# Lattice parameter c, density and effective hole mass across crystals of space group P31m that contain antimony

Using the unnamed code at the r2SCAN level, we have calculated the lattice parameter c, density and effective hole mass of 6 crystals of space group P31m that contain antimony, and the table below sets them side by side.

| crystal | c (Å) | density (g/cm³) | hole mass (mₑ) |
|---|---|---|---|
| Al6Sb3AsP2 | 6.824 | 3.65 | 0.278 |
| B6SbP5 | 5.427 | 3.76 | 0.352 |
| Al6Sb3As2P | 6.861 | 3.83 | 0.273 |
| Al5InSb6 | 7.246 | 4.48 | 0.216 |
| Al3In3SbAs3P2 | 6.858 | 4.50 | 0.220 |
| B6Sb5P | 5.963 | 5.80 | 0.287 |

The table suggests that the lattice parameter c generally runs against the effective hole mass: crystals whose effective hole mass is larger mostly have a lattice parameter c that is smaller. Looking closely, Al6Sb3As2P and Al3In3SbAs3P2 do not fit the pattern. The effective hole mass is 0.273 mₑ for Al6Sb3As2P and 0.220 mₑ for Al3In3SbAs3P2, while the lattice parameter c is 6.861 Å for Al6Sb3As2P and 6.858 Å for Al3In3SbAs3P2, so the lattice parameter c of Al6Sb3As2P is larger. In the table, Al5InSb6 has the largest lattice parameter c and B6SbP5 the smallest, with values of 7.246 Å and 5.427 Å respectively. Among the crystals, 3 contain arsenic. Their lattice parameter c averages 6.848 Å, and that of the others averages 6.212 Å.